**Comparing maximum atomic spin moment and density among crystals of space group R-3m that contain oxygen**

Below, 11 crystals of space group R-3m that contain oxygen are compared by their maximum atomic spin moment and density, each calculated with PBE as implemented in VASP.

| crystal | max. spin moment of an atom (μB) | density (g/cm³) |
|---|---|---|
| Li2NbFe3O8 | 3.845 | 4.30 |
| Li3NbV3O8 | 1.875 | 4.32 |
| Li3NbFe3O8 | 3.866 | 4.34 |
| MgFeO2 | 3.560 | 4.78 |
| Cr3FeCo2O8 | 2.832 | 5.26 |
| Mn3BiO8 | 2.653 | 5.31 |
| CuCrO2 | 2.841 | 5.45 |
| VO | 2.146 | 5.76 |
| NiCu5O8 | 0.523 | 5.83 |
| Mn3Co2O5 | 4.210 | 5.95 |
| FeO | 3.398 | 6.14 |

Knowing the density of a crystal here tells us little about its maximum atomic spin moment. A close match in density does not guarantee a similar maximum atomic spin moment. For VO and NiCu5O8, the density is 5.76 g/cm³ and 5.83 g/cm³, while the maximum atomic spin moment is 2.146 μB and 0.523 μB.